Listed here are the elastic constant C12 and entropy at 298 K of 16 crystals of space group I4/mmm, each value calculated with PBEsol in VASP 6.6.1.

| crystal | C12 (GPa) | entropy at 298 K (J/(K·mol of atoms)) |
|---|---|---|
| MoSi2 | 120.8 | 20 |
| Hf2Cd | 27.9 | 43 |
| Sr2Bi | 12.7 | 51 |
| Ti2VC3 | 185.5 | 14 |
| BaO2 | 71.8 | 31 |
| VAl3 | 101.1 | 21 |
| W2Mo | 202.2 | 31 |
| SrCd2Si2 | 32.4 | 38 |
| LiCu2P2 | 42.4 | 30 |
| LuAu2 | 113.8 | 47 |
| YNi2B2C | 149.1 | 19 |
| Zr3TiH8 | 153.9 | 11 |
| LuRu2Si2 | 124.1 | 28 |
| YRu2P2 | 135.6 | 26 |
| Hf2Cu | 76.8 | 41 |
| BaAl4 | 30.9 | 31 |

- The entropy at 298 K and the elastic constant C12 tend to move in opposite directions, with some exceptions.
- The tendency does not hold for W2Mo and MoSi2. The entropy at 298 K of W2Mo is higher (31 J/(K·mol of atoms) against 20 J/(K·mol of atoms)), but its elastic constant C12 (202.2 GPa) is higher than that of MoSi2 (120.8 GPa).
- Of the crystals listed, Sr2Bi has the highest entropy at 298 K (51 J/(K·mol of atoms)) and Zr3TiH8 the lowest entropy at 298 K (11 J/(K·mol of atoms)).